Below are 11 crystals that contain silicon with their band gaps, as calculated using VASP 6.6.1 with r2SCAN+D4. Before these calculations, all structures were relaxed using PBE. The column for mean atomic mass follows from each formula and is not an output of the calculations.

```
crystal            band gap (eV)  mean atomic mass (u)
SiO2 (rutile)              5.957                    20
Si3C (P3m1)                0.000                    24
SrCdSi3 (I4mm)             0.000                    57
SiO2 (C222_1)              6.144                    20
SiO2 (P4_12_12)            6.135                    20
SiCO4 (C222_1)             6.963                    17
SiO2 (P3_221)              6.310                    20
Si3N4 (P6_3/m)             4.862                    20
SiO2 (P6_222)              6.137                    20
MgCu2SiO4 (P-3m1)          0.000                    30
LaAlAu3Si (P2/m)           0.000                   131
```

Splitting the table, the 7 crystals that contain oxygen average 5.378 eV in band gap, while the remaining ones average 1.216 eV. By and large, band gap decreases as mean atomic mass increases across these crystals.